### Table of band gaps for crystals of space group R3m that contain phosphorus

The data cover 14 crystals of space group R3m that contain phosphorus. Their band gaps were computed in VASP 6.6.1 at the r2SCAN+rVV10 level. Atomic positions and cells were relaxed beforehand with PBEsol. The column with the mean atomic mass comes from the formula alone.

```
crystal	mean atomic mass (u)	band gap (eV)
Sc3PO7	25	5.323
GaAlP2	40	1.835
Al3Ga2AsP4	42	1.444
Ga2AsP	61	1.422
ScGaAsP	55	0.987
Al2SbP	52	0.734
In5As2P3	82	0.594
Ga2In2As3P	78	0.364
GaB4P2N3	22	0.295
GaTlAsP	95	0.000
Ga4InSb3P2	82	0.000
Hg2PF	113	0.000
NiAgPCl	58	0.000
BaHfPCl	96	0.000
```

The band gap mostly falls as the mean atomic mass rises. Crystals with a higher mean atomic mass usually show a smaller band gap. Ga2AsP and GaB4P2N3 go against this tendency. Ga2AsP has the higher mean atomic mass of the two (61 u against 22 u). Yet its band gap is larger (1.422 eV against 0.295 eV).